The following table contains calculated values of effective hole mass and mean nearest-neighbour distance for 16 crystals that contain scandium. The calculations were carried out in VASP with r2SCAN+rVV10.

| crystal | structure | hole mass (mₑ) | mean nearest-neighbour distance (Å) |
|---|---|---|---|
| ScBN2 | Pmm2 | 1.199 | 1.6123 |
| ScInSi2O7 | C2 | 2.384 | 1.7116 |
| Sc5BN6 | R32 | 0.695 | 1.8656 |
| LaScAl2O6 | P-3m1 | 1.694 | 1.9281 |
| LaScAl2O6 | P4/mmm | 0.853 | 1.9793 |
| ScAlIn2N4 | Cm | 1.351 | 2.0068 |
| LaYScAlO6 | R3 | 1.820 | 2.0185 |
| YScGaN3 | Imm2 | 0.495 | 2.1987 |
| YScInN3 | I4mm | 0.412 | 2.2706 |
| Sc2Ge2Se5 | P-3m1 | 0.487 | 2.7103 |
| ScSbSe3 | R3m | 0.679 | 2.7207 |
| Sc2TeSe2 | R3m | 0.483 | 2.7407 |
| ScPbPCl2 | P-6m2 | 1.288 | 2.7523 |
| ScGeBi3Se7 | P3m1 | 0.495 | 2.8003 |
| ScGe2SbTe5 | P3m1 | 0.120 | 2.9228 |
| ScGeBiTe4 | R3m | 0.334 | 2.9502 |

The smallest effective hole mass in this set, 0.120 mₑ, belongs to ScGe2SbTe5, and the largest effective hole mass, 2.384 mₑ, belongs to ScInSi2O7. As a rule, crystals with a larger effective hole mass are seen to have a smaller mean nearest-neighbour distance, although there are exceptions. An exception to this tendency is formed by ScPbPCl2 and YScGaN3. The effective hole mass of ScPbPCl2 is larger (1.288 mₑ against 0.495 mₑ), yet its mean nearest-neighbour distance (2.7523 Å) is larger than that of YScGaN3 (2.1987 Å). A further exception is found for LaYScAlO6 and ScBN2. The larger effective hole mass is held by LaYScAlO6 (1.820 mₑ against 1.199 mₑ), yet its mean nearest-neighbour distance is larger: 2.0185 Å compared with 1.6123 Å for ScBN2. If only the 4 crystals that contain oxygen are considered, a mean effective hole mass of 1.688 mₑ is obtained, compared with 0.670 mₑ for the remaining crystals.